**Computed work function and density of states near the Fermi level of selected films that contain arsenic**

Calculated values of work function and density of states near the Fermi level for 7 films that contain arsenic follow. Method: PBE. Program: CP2K. Geometries come from an earlier relaxation with LDA.

| crystal | crystal structure | film | work function (eV) | DOS within 0.2 eV of the Fermi level (states/eV per atom) |
|---|---|---|---|---|
| PdAs2(001) | Pa-3 | 8.9 Å | 4.69 | 0.4 |
| TaNbAsP(100) | Imm2 | 10.0 Å | 4.66 | 0.5 |
| Mo3AsP2(10-10) | – | 8 Å, As at the surface | 4.63 | 0.6 |
| CrCoAs(100) | P4/nmm | 3.5 Å | 4.42 | 1.1 |
| NbMoAs2(100) | Imm2 | 10.0 Å | 4.33 | 0.8 |
| InPt2As(100) | Pmn2_1 | 3.7 Å | 4.28 | 0.6 |
| LaPd2As2(100) | I4/mmm | 12.7 Å | 3.70 | 0.4 |

No trend links the density of states near the Fermi level to the work function among the listed crystals.